Calculated density, Fermi velocity and volume per atom of crystals of three elements

Below are 8 crystals of three elements with their density, Fermi velocity and volume per atom, all calculated with LAK using VASP 6.6.1.

```
crystal  structure  density (g/cm³)  mean Fermi velocity (×10⁵ m/s)  volume per atom (Å³)
TiMoC2        R-3m            6.689                           5.336                 10.42
TiTaC2        R-3m            9.643                           7.225                 10.88
Sc2AsSe       R-3m            4.770                           5.402                 21.22
NbSiC2       P-4m2            4.733                           3.228                 12.72
NbCo2Mo       Cmmm            9.203                           4.201                 13.84
TiCo2Mo       Cmmm            8.165                           3.422                 13.31
HfTaC2       P-6m2           13.355                           3.896                 11.92
NbPtMo2     P4/mmm           11.969                           4.955                 16.64
```

The highest density belongs to HfTaC2, at 13.355 g/cm³, and the lowest density to NbSiC2, at 4.733 g/cm³. Across this table, Fermi velocity and density vary without a clear connection.